Here we have 8 crystals that contain selenium, and for each of them the elastic constant C11, electronic permittivity and static permittivity as calculated with r2SCAN. The calculations were run in the unnamed code.

\begin{tabular}{lrrrr}
\hline
crystal & structure & C11 (GPa) & electronic relative permittivity & static relative permittivity \\
\hline
MgSe & rock salt & 125 & 5.76 & 17.08 \\
Na3NbSe4 & I-43m & 40 & 5.60 & 13.96 \\
Zn2TeSe & P-4m2 & 100 & 7.20 & 10.22 \\
ZnSe & R3m & 108 & 6.32 & 9.30 \\
Zn2SeS & P-4m2 & 124 & 5.91 & 9.04 \\
Mg2GaAgSe4 & I-42m & 69 & 5.53 & 8.03 \\
RbNaSe & half-Heusler & 33 & 3.37 & 7.70 \\
Mg6TeSe5 & P3m1 & 71 & 4.39 & 6.94 \\
\hline
\end{tabular}

The elastic constant C11 and the electronic permittivity tend to move together. A higher elastic constant C11 usually comes with a higher electronic permittivity, but not in every case. The tendency does not always hold. For MgSe the elastic constant C11 is 125 GPa, for Zn2TeSe it is 100 GPa. The electronic permittivity of MgSe is 5.76, which is lower than the 7.20 of Zn2TeSe. Likewise, when we compare Mg6TeSe5 with Na3NbSe4, Mg6TeSe5 has the higher elastic constant C11 of the two, at 71 GPa versus 40 GPa, whereas its electronic permittivity, 4.39, is lower than that of Na3NbSe4, which is 5.60. The elastic constant C11 spans from 33 GPa for RbNaSe up to 125 GPa for MgSe. If we separate out the 3 crystals that contain zinc, their mean elastic constant C11 is 111 GPa, against 68 GPa for the rest.